Results for crystals of space group P6/mmm: volume per atom and net spin moment per atom outside the frozen 4f shells

For 14 crystals of space group P6/mmm, we calculated the volume per atom and net spin moment per atom outside the frozen 4f shells with PBE, using VASP. The results are collected in the following table. Unlike the other columns, the mean atomic mass is simply worked out from the formula.

```
crystal       mean atomic mass (u)  volume per atom (Å³)  net moment per atom, without frozen 4f (μB)
TbMn6Ge2Sn4                     85                 16.61                                         0.98
HoMn6Ge2Sn4                     86                 16.54                                         0.97
Pr3Co13B2                       67                 13.40                                         0.75
Ho5Co21B4                       70                 12.55                                         0.74
TmY2Co13C2                      63                 12.56                                         0.70
TmMn3Cd2                        93                 18.87                                         0.68
Ho5Co18Ni3B4                    70                 12.53                                         0.64
La2TmMn9Ga6                     76                 17.20                                         0.39
Tb2CoGe3                        99                 19.88                                         0.00
LaDyNi8B2                       66                 12.70                                         0.00
ErY3Cr16P4                      58                 14.52                                         0.00
TbAl3Ni2                        60                 15.96                                         0.00
DyIn6Co6                        93                 17.00                                         0.00
PrNi6Si2Sn4                     79                 15.96                                         0.00
```

Tb2CoGe3 has the largest volume per atom of all entries (19.88 Å³), while Ho5Co18Ni3B4 has the smallest (12.53 Å³). In most cases, the crystal with the higher mean atomic mass also has the larger volume per atom. An exception: Ho5Co18Ni3B4 has a mean atomic mass of 70 u and ErY3Cr16P4 one of 58 u, so the mean atomic mass of Ho5Co18Ni3B4 is higher. Even so, the volume per atom of Ho5Co18Ni3B4 (12.53 Å³) is smaller than that of ErY3Cr16P4 (14.52 Å³). Ho5Co21B4 and TbAl3Ni2 form a further exception: Ho5Co21B4 has the higher mean atomic mass of the two (70 u against 60 u), but its volume per atom is smaller than that of TbAl3Ni2 (12.55 Å³ against 15.96 Å³).